**Calculated electron affinity, ionisation energy and band gap of films with (0001) faces**

Listed below are the electron affinity, ionisation energy and band gap of 6 films with (0001) faces. All values were calculated at the PBE level, with Quantum ESPRESSO 7.5 used throughout.

| crystal | crystal structure | film | electron affinity (eV) | ionisation energy (eV) | band gap (eV) |
|---|---|---|---|---|---|
| ZnSnO3(0001) | R-3 | 9.5 Å | 4.915 | 6.88 | 1.97 |
| Rh2S3(0001) | R-3c | 7.9 Å | 4.902 | 5.11 | 0.21 |
| Rh2O3(0001) | R-3c | 7.0 Å | 4.586 | 4.89 | 0.31 |
| La2Br3Cl3(0001) | – | 9 Å, Br at the surface | 3.569 | 6.82 | 3.25 |
| Lu2O3(0001) | P-3m1 | 11.5 Å | 2.706 | 6.61 | 3.91 |
| La2Cl3F3(0001) | – | 9 Å, F at the surface | 2.503 | 6.86 | 4.36 |

Of all entries, ZnSnO3(0001) has the largest electron affinity and La2Cl3F3(0001) the smallest, with 4.915 eV and 2.503 eV respectively. The band gap and the electron affinity are found to change in opposite directions in most cases. A departure from this tendency is seen for ZnSnO3(0001) and Rh2S3(0001). Although the band gap of ZnSnO3(0001) (1.97 eV) is larger than that of Rh2S3(0001) (0.21 eV), its electron affinity is larger, at 4.915 eV against 4.902 eV.